### Lattice parameter b, volume per atom and density for a set of crystals of space group I2_12_12_1

Calculations with Stillinger-Weber in LAMMPS give the lattice parameter b, volume per atom and density of the 10 crystals of space group I2_12_12_1 listed here.

```
crystal   b (Å)  volume per atom (Å³)  density (g/cm³)
ZnHg2Te3   7.87                 29.95            7.848
Zn2HgTe3   7.42                 28.46            6.944
Zn2HgSe3   6.93                 23.14            6.798
ZnCd2Se3   7.33                 24.96            5.846
Zn2HgS3    6.52                 20.32            5.824
Zn2CdSe3   6.97                 23.25            5.716
ZnCdTeSe   6.11                 28.02            5.695
Cd2SeS     5.95                 26.23            5.316
ZnCdSeS    5.72                 23.69            5.061
Zn2SeS     5.58                 21.48            4.673
```

There is a tendency for a larger lattice parameter b to go with a higher density. One counterexample is ZnCd2Se3, whose lattice parameter b of 7.33 Å is larger than that of Zn2HgSe3 (6.93 Å), although its density, 5.846 g/cm³, is lower than the 6.798 g/cm³ of Zn2HgSe3.